**Computed minimum direct gaps for selected crystals that contain phosphorus**

The values in the table were not taken from experiment but calculated with WC in PySCF: they gave the minimum direct gaps of 10 crystals that contain phosphorus. We took the crystal structures as previously relaxed with PBE. We obtained the mean atomic mass from the formula of each crystal, not from the calculations.

```
crystal	structure	mean atomic mass (u)	minimum direct gap (eV)
Al6GaBP8	P-42m	31	1.300
AlP	zinc blende	29	3.000
BP	zinc blende	21	3.416
Al3As2P	I-4m2	44	1.778
Al4SbAsP2	Pmm2	46	0.612
InP	wurtzite	73	0.394
AlInP2	R3m	51	1.397
GaP	zinc blende	50	1.418
Al2AsP	R3m	40	2.007
AlIn3As2P2	Amm2	73	0.280
```

Reading down the column, we found the largest minimum direct gap for BP (3.416 eV) and the smallest minimum direct gap for AlIn3As2P2 (0.280 eV). Crystals with a larger minimum direct gap mostly had a lower mean atomic mass, though the tendency was not strict. One exception was Al3As2P. Its minimum direct gap of 1.778 eV was larger than the 1.300 eV of Al6GaBP8, but its mean atomic mass of 44 u was higher than the 31 u of Al6GaBP8. We also recorded an exception for AlInP2 against Al4SbAsP2. With minimum direct gap values of 1.397 eV and 0.612 eV, AlInP2 was the one with the larger minimum direct gap, but its mean atomic mass (51 u) was higher than that of Al4SbAsP2 (46 u).